Densities of states near the Fermi level in a set of crystals that contain gallium

This table holds calculated densities of states near the Fermi level for 13 crystals that contain gallium. The method was WC, run in Elk. The structures were relaxed beforehand with PBEsol. The mean atomic mass is not a calculated result. It follows directly from the formula.

| crystal | structure | mean atomic mass (u) | DOS within 0.2 eV of the Fermi level (states/eV per atom) |
|---|---|---|---|
| ErGa3 | Cu3Au type | 94 | 2.18 |
| TaGaP | P-62m | 94 | 0.46 |
| GaMo3 | Pm-3n | 89 | 0.45 |
| Ga4Ni | I4/mmm | 68 | 0.42 |
| Al2Ga | I4/mmm | 41 | 0.40 |
| YGa3 | Cu3Au type | 75 | 0.40 |
| Li3Ga | Fm-3m | 23 | 0.39 |
| LuGa3 | Cu3Au type | 96 | 0.38 |
| GaAg | CsCl type | 89 | 0.36 |
| Li2GaPd | F-43m | 48 | 0.36 |
| LiGa3 | Cu3Au type | 54 | 0.35 |
| LaGaPb | P6_3/mmc | 139 | 0.33 |
| GaCuAg | P3m1 | 80 | 0.30 |

Sorting by density of states near the Fermi level does not sort by mean atomic mass. In this set they seem unrelated. ErGa3 has the highest density of states near the Fermi level in the table, at 2.18 states/eV per atom. GaCuAg has the lowest density of states near the Fermi level, at 0.30 states/eV per atom.